Sheets that contain cadmium compared by layer spacing and mean nearest-neighbour distance

Calculations with PET-OMat-S+D3(BJ), run in UPET, supplied the layer spacing and mean nearest-neighbour distance of the 17 sheets that contain cadmium collected in the table below.

\begin{tabular}{lrrr}
\hline
crystal & form & layer spacing (Å) & mean nearest-neighbour distance (Å) \\
\hline
CdMoTeO6 & 2 layers & 9.108 & 1.8735 \\
CdPSe3 & 2 layers & 6.657 & 2.3274 \\
Zn3CdCl8 & 2 layers & 5.865 & 2.4962 \\
ZnCdCl4 & 2 layers & 5.861 & 2.5139 \\
CdSnS2 & 2 layers & 7.643 & 2.5531 \\
ZnCd2Cl6 & 2 layers & 5.871 & 2.5536 \\
Sc2CdSe4 & parallel, Se over Se & 13.700 & 2.5542 \\
Cd2AsBr & 4 layers & 7.128 & 2.6466 \\
CdCl2 & 5 layers & 5.872 & 2.6564 \\
Cd2HgCl6 & 2 layers & 5.883 & 2.6621 \\
CdHgCl4 & 2 layers & 5.877 & 2.6680 \\
CaCdCl4 & 2 layers & 5.826 & 2.6777 \\
Cd2AsI & turned 180°, I over As & 7.885 & 2.6891 \\
Cd3Br4Cl2 & 2 layers & 6.244 & 2.7243 \\
CaCdBr4 & 2 layers & 6.329 & 2.8288 \\
CdPbTe2 & 3 layers & 8.400 & 2.8915 \\
CdI2 & 2 layers & 6.876 & 3.0036 \\
\hline
\end{tabular}

The largest mean nearest-neighbour distance in the table belongs to CdI2, at 3.0036 Å, while CdMoTeO6 sits at the other end with 1.8735 Å. Knowing the layer spacing of a crystal here says little about its mean nearest-neighbour distance, as the two do not follow each other in any clear way.